Survey of layer spacing, band gap, mean nearest-neighbour distance and work function across sheets that contain chlorine

This section reports calculated layer spacing, band gap, mean nearest-neighbour distance and work function for 6 sheets that contain chlorine. All values come from PBE+D3(BJ) calculations carried out in VASP.

```
crystal	form	layer spacing (Å)	band gap (eV)	mean nearest-neighbour distance (Å)	work function (eV)
YCl	2 layers	9.35	0.0	2.7633	4.8
ZrCl	turned 180°, Cl over Zr	8.88	0.0	2.6276	3.8
Mg3CuCl8	2 layers	5.84	0.0	2.4673	6.8
Sc4CCl4O	2 layers	8.81	0.0	2.3843	4.3
TiCl3	2 layers	5.90	0.0	2.4122	5.2
RuCl2O	2 layers	5.70	0.0	2.1135	5.7
```

Taken as a whole, the table suggests that a larger layer spacing usually accompanies a larger mean nearest-neighbour distance. One departure from the trend involves Mg3CuCl8 and Sc4CCl4O. The mean nearest-neighbour distance is 2.4673 Å for Mg3CuCl8 and 2.3843 Å for Sc4CCl4O, whereas the layer spacing is 5.84 Å and 8.81 Å respectively, so the layer spacing of Mg3CuCl8 is smaller despite its larger mean nearest-neighbour distance.